Each row of the table belongs to one of 9 crystals that contain copper and gives Debye temperature, Poisson's ratio and longitudinal speed of sound, calculated with PET-MAD-S 1.6 in UPET.

```
crystal         structure  elastic Debye temperature (K)  Poisson's ratio  longitudinal speed of sound (km/s)
Cu2HgSnSe4            I-4                            200           0.3475                                 3.6
AlCuAgIr             P3m1                            336           0.3001                                 4.6
AlCuAgPt             Pmmm                            301           0.3317                                 4.4
CdCu2SiSe4           Aem2                            224           0.3483                                 3.9
Cd2Cu4Si2TeSe7         Cm                            219           0.3482                                 3.9
In4CuAg              I422                            159           0.3918                                 3.1
Cu2AgPt              Pmm2                            261           0.3563                                 4.0
CaCuAs             P4/nmm                            337           0.2420                                 4.7
Al6CuRu2             C2/m                            490           0.2838                                 6.4
```

- The longitudinal speed of sound is highest for Al6CuRu2 (6.4 km/s) and lowest for In4CuAg (3.1 km/s).
- As a rule, a higher Debye temperature goes with a higher longitudinal speed of sound in this table.
- On average, the longitudinal speed of sound is 5.1 km/s for the 3 crystals that contain aluminium and 3.9 km/s for the others.